## Formation energy and mean nearest-neighbour distance for a set of crystals of four elements

Below are 11 crystals of four elements. Their formation energy and mean nearest-neighbour distance come from PBEsol calculations run in VASP. The mean atomic mass needs no calculation of the crystal. It is fixed by the chemical formula.

```
crystal	formation energy (eV/atom)	mean atomic mass (u)	mean nearest-neighbour distance (Å)
KTiPI (R3m)	-0.8008	61	2.76
TiAg2WO6 (R3)	-1.7941	54	1.96
Ba2Mg4PbSb3 (P-4m2)	-0.5655	94	3.03
Hf4SiGe3S4 (I-42m)	-1.2005	91	2.61
ZnPd6BBi (P-6)	-0.2718	103	2.42
Pd5Pt3Si7Ge (Pm)	-0.6515	87	2.43
Al2GaBN4 (P3m1)	-0.9988	24	1.77
LuV2BiO8 (I-4)	-2.5397	51	1.83
ZrTi2WGe4 (I-4m2)	-0.2636	83	2.56
Ga7SbAs2P4 (Cm)	-0.3140	63	2.38
TaNbB2O8 (Pmma)	-2.7737	35	1.57
```

Sorting by mean nearest-neighbour distance roughly sorts by mean atomic mass as well, in the same direction. Compare KTiPI and ZnPd6BBi: the mean nearest-neighbour distance is 2.76 Å for KTiPI and 2.42 Å for ZnPd6BBi, while the mean atomic mass is 61 u and 103 u. So here the larger mean nearest-neighbour distance goes with the lower mean atomic mass. ZnPd6BBi and Ga7SbAs2P4 have nearly the same mean nearest-neighbour distance, 2.42 Å and 2.38 Å, yet their mean atomic masses clearly differ: 103 u and 63 u.